For 9 crystals of three elements I calculated minimum direct gaps with HSE06@PBE. The runs were done in GPAW 26.7.0, and the results are in the table. Before these calculations, all crystal structures were relaxed with PBE+D3(BJ). The average atomic mass column is taken from the chemical formula, not computed.

```
crystal          mean atomic mass (u)  minimum direct gap (eV)
TaAsF8 (Cmmm)                   40.79                      4.5
InAlN2 (P3m1)                   42.45                      2.1
ZnWO4 (C2/c)                    52.20                      5.3
ZrSnSe4 (P-3m1)                 87.64                      1.7
SnPb3O4 (Pm)                   100.54                      2.4
HfSnSe4 (P-3m1)                102.18                      1.7
Ag4I3Cl (P3m1)                 105.95                      2.0
SbAsI6 (R3)                    119.76                      2.5
ZrHfI8 (P2)                    128.49                      2.9
```

I see no consistent connection between mean atomic mass and minimum direct gap in these data. Mean minimum direct gap: 1.9 eV for the 3 crystals that contain tin, 3.2 eV for the remaining ones.